The table below gives the Young's modulus and longitudinal speed of sound of 12 crystals that contain caesium, calculated with PET-OMAD-S in UPET.

```json
[
  {"crystal": "CsLuS2", "structure": "R-3m", "Young's modulus (GPa)": 53, "longitudinal speed of sound (km/s)": 3.45},
  {"crystal": "CsRbCd8As6", "structure": "P2/m", "Young's modulus (GPa)": 47, "longitudinal speed of sound (km/s)": 3.19},
  {"crystal": "Cs2PtS2", "structure": "Immm", "Young's modulus (GPa)": 45, "longitudinal speed of sound (km/s)": 3.07},
  {"crystal": "CsMgBi", "structure": "P4/nmm", "Young's modulus (GPa)": 26, "longitudinal speed of sound (km/s)": 2.36},
  {"crystal": "CsKS2", "structure": "P-62m", "Young's modulus (GPa)": 24, "longitudinal speed of sound (km/s)": 3.24},
  {"crystal": "CsLiTe", "structure": "P4/nmm", "Young's modulus (GPa)": 20, "longitudinal speed of sound (km/s)": 2.46},
  {"crystal": "CsRbH2", "structure": "P4/mmm", "Young's modulus (GPa)": 20, "longitudinal speed of sound (km/s)": 2.73},
  {"crystal": "CsK3H4", "structure": "Pm-3m", "Young's modulus (GPa)": 18, "longitudinal speed of sound (km/s)": 2.98},
  {"crystal": "Cs5KS6", "structure": "Amm2", "Young's modulus (GPa)": 18, "longitudinal speed of sound (km/s)": 2.70},
  {"crystal": "Cs3RbH4", "structure": "Pm-3m", "Young's modulus (GPa)": 17, "longitudinal speed of sound (km/s)": 2.29},
  {"crystal": "CsNa3I4", "structure": "Pm-3m", "Young's modulus (GPa)": 16, "longitudinal speed of sound (km/s)": 2.43},
  {"crystal": "Cs3KBr4", "structure": "Pm-3m", "Young's modulus (GPa)": 15, "longitudinal speed of sound (km/s)": 2.41}
]
```

In most cases, a crystal whose Young's modulus is higher also has a higher longitudinal speed of sound. One exception is CsMgBi. Its Young's modulus of 26 GPa is higher than the 18 GPa of CsK3H4, but its longitudinal speed of sound, 2.36 km/s, is lower than that of CsK3H4, 2.98 km/s. Of the crystals listed, 4 contain sulfur. Their mean longitudinal speed of sound is 3.12 km/s, compared with 2.61 km/s for the others. The highest longitudinal speed of sound in the table belongs to CsLuS2, at 3.45 km/s, and the lowest to Cs3RbH4, at 2.29 km/s.